### Table of crystals of space group Pm-3m that contain nitrogen with their computed maximum atomic spin moment and lattice parameter a

The table below lists 10 crystals of space group Pm-3m that contain nitrogen with their maximum atomic spin moment and lattice parameter a. All of these values come from PBEsol calculations run in the unnamed plane-wave code.

```
crystal  max. spin moment of an atom (μB)   a (Å)
LaHo3N4                              3.84  4.9432
Ho3YN4                               3.86  4.8191
HoY3N4                               3.85  4.8430
Co4N                                 1.93  3.6700
Ho3ScN4                              3.86  4.7276
Mn3GaN                               0.84  3.7222
Ni4N                                 0.65  3.6733
Cr4C3N                               1.27  4.0474
Fe4N                                 2.97  3.6893
Hf3VN4                               1.32  4.4341
```

If you sort by lattice parameter a, the maximum atomic spin moment tends to climb along with it. It is a tendency, not a strict rule. One pair that breaks the pattern is Mn3GaN and Co4N. The lattice parameter a of Mn3GaN is 3.7222 Å and that of Co4N is 3.6700 Å, yet the maximum atomic spin moment of Mn3GaN, 0.84 μB, is smaller than the 1.93 μB of Co4N. Look also at LaHo3N4 and Ho3ScN4. Here LaHo3N4 has the larger lattice parameter a, 4.9432 Å against 4.7276 Å, while its maximum atomic spin moment, at 3.84 μB, is smaller than that of Ho3ScN4, which is 3.86 μB.